Results for crystals that contain oxygen: density, volume per atom and formation energy

The following 6 crystals that contain oxygen were calculated with SevenNet-0+D3(BJ) in SevenNet 0.13.0, and the table gives their density, volume per atom and formation energy. The column of mean atomic mass is included for reference and is determined by composition alone.

```
crystal      structure  density (g/cm³)  mean atomic mass (u)  volume per atom (Å³)  formation energy (eV/atom)
ZrO2            Pca2_1             5.90                    41                  11.6                       -3.42
NaNbO3            Amm2             4.24                    33                  12.8                       -2.46
TeO2              Pbca             5.99                    53                  14.7                       -1.13
CaZrAl2O6          R32             4.73                    28                   9.9                       -3.18
TaNb3As4O20         Pm             3.94                    39                  16.2                       -1.91
LiTa2CuO6          R32             8.03                    53                  10.9                       -2.41
```

Of the crystals listed, TeO2 has the highest formation energy, at -1.13 eV/atom, and ZrO2 the lowest, at -3.42 eV/atom. In general, the volume per atom is larger where the formation energy is higher. The relation is a tendency, not a rule. A counterexample is TeO2 against TaNb3As4O20: its formation energy is higher (-1.13 eV/atom against -1.91 eV/atom), but its volume per atom of 14.7 Å³ is smaller than the 16.2 Å³ of TaNb3As4O20.